Iron-doped crystals: substitution energy, distance to the site's neighbours, maximum atomic spin moment and gap between filled and empty levels

9 iron-doped crystals were calculated with PBE in VASP 6.6.1. The table gives their substitution energy, distance to the site's neighbours, maximum atomic spin moment and gap between filled and empty levels.

<table>
<tr><th>crystal</th><th>crystal structure</th><th>defect</th><th>substitution energy (eV)</th><th>mean distance to neighbours (Å)</th><th>max. spin moment of an atom (μB)</th><th>gap between filled and empty levels (eV)</th></tr>
<tr><td>Al2GaN3</td><td>R3</td><td>Fe-doped, cell of 48 atoms</td><td>2.0</td><td>1.9731</td><td>3.7</td><td>1.242</td></tr>
<tr><td>BaTiO3</td><td>Amm2</td><td>Fe-doped, +0.5% biaxial strain in the (001) plane, cell of 30 atoms</td><td>6.3</td><td>1.9139</td><td>3.1</td><td>0.739</td></tr>
<tr><td>BP</td><td>wurtzite</td><td>Fe-doped, cell of 36 atoms</td><td>2.7</td><td>2.1199</td><td>0.7</td><td>0.000</td></tr>
<tr><td>MnF2</td><td>P4_2/mnm</td><td>Fe-doped, cell of 24 atoms</td><td>1.4</td><td>2.1106</td><td>4.5</td><td>0.359</td></tr>
<tr><td>GeSnSe4</td><td>I-4</td><td>Fe-doped, cell of 30 atoms</td><td>1.3</td><td>2.3336</td><td>2.9</td><td>0.244</td></tr>
<tr><td>GaBP2</td><td>P-4m2</td><td>Fe-doped, cell of 32 atoms</td><td>0.4</td><td>2.1930</td><td>1.0</td><td>0.153</td></tr>
<tr><td>Sn3Se4S2</td><td>–</td><td>Fe-doped, sheet, cell of 27 atoms</td><td>0.7</td><td>2.4086</td><td>1.9</td><td>0.000</td></tr>
<tr><td>Ba2HfTiO6</td><td>Fm-3m</td><td>Fe-doped, cell of 40 atoms</td><td>7.9</td><td>2.0292</td><td>3.3</td><td>0.000</td></tr>
<tr><td>MnO2</td><td>P4_2nm</td><td>Fe-doped, cell of 36 atoms</td><td>1.5</td><td>1.8816</td><td>2.5</td><td>0.200</td></tr>
</table>

A larger distance to the site's neighbours tends to go with a lower substitution energy in this set. Counterexample: Fe-doped Ba2HfTiO6, distance to the site's neighbours 2.0292 Å, substitution energy 7.9 eV, against Fe-doped MnO2, distance to the site's neighbours 1.8816 Å, substitution energy 1.5 eV. The distance to the site's neighbours is larger for Fe-doped Ba2HfTiO6, the substitution energy higher. The 3 crystals that contain oxygen have a mean distance to the site's neighbours of 1.9416 Å, the others one of 2.1898 Å. Energies are given for neutral defects, with atoms exchanged with the pure elements.